## Sheets that contain germanium: minimum direct gap, ionisation energy and electron affinity

The table holds calculated minimum direct gap, ionisation energy and electron affinity. It covers 6 sheets that contain germanium. The method is LDA, and the program is Quantum ESPRESSO 7.5. The crystal structures were relaxed with r2SCAN+rVV10 before these calculations.

```
crystal	form	minimum direct gap (eV)	ionisation energy (eV)	electron affinity (eV)
Sc2Ge2Se5	2 layers	0.787	6.004	5.22
Ge2Sb2S5	parallel, S over a deeper S	0.490	5.630	5.17
Ge2Sb2Se5	single layer	0.668	5.469	4.96
GeS	single layer	1.610	5.266	3.70
GeBi2Te4	2 layers	0.674	5.176	4.50
Ge2TeSe	single layer	0.900	4.614	3.72
```

- A higher ionisation energy tends to go with a larger electron affinity.
- GeS and GeBi2Te4 are one exception to this. The ionisation energy of GeS is higher (5.266 eV against 5.176 eV). Its electron affinity is smaller (3.70 eV against 4.50 eV).
- The electron affinity ranges from 3.70 eV for GeS to 5.22 eV for Sc2Ge2Se5.